We calculated the mean nearest-neighbour distance and surface energy of 10 films with (100) faces. The method was MACE-MPA-0, and the runs were done in MACE.

```
crystal          crystal structure    film  mean nearest-neighbour distance (Å)  surface energy (J/m²)
Ti2CoNiSi2(100)             Pmn2_1   3.7 Å                               2.3465                   2.31
ZnGeN2(100)                 Pna2_1   8.2 Å                               1.8700                   1.50
SiGeO4(100)                   Cmmm   9.2 Å                               1.7880                   1.20
YMnAs2(100)                 P4/nmm   5.8 Å                               2.6207                   1.13
Hf2In5(100)                 P4/mbm  10.2 Å                               3.0048                   1.01
HfTiO4(100)                  I-4m2   5.9 Å                               1.9098                   0.76
Al4GaAs5(100)                 Imm2   8.0 Å                               2.4519                   0.63
Li2CdSiO4(100)                C2/m   9.6 Å                               1.9089                   0.52
ZrTiO4(100)                 Pmn2_1   7.9 Å                               1.8749                   0.49
RbO(100)                      Immm  12.5 Å                               2.1532                   0.37
```

In the table, Ti2CoNiSi2(100) has the highest surface energy. That value is 2.31 J/m². At the other end sits RbO(100), with 0.37 J/m². Now compare the surface energy with the mean nearest-neighbour distance. In this table there is no clear relation between them.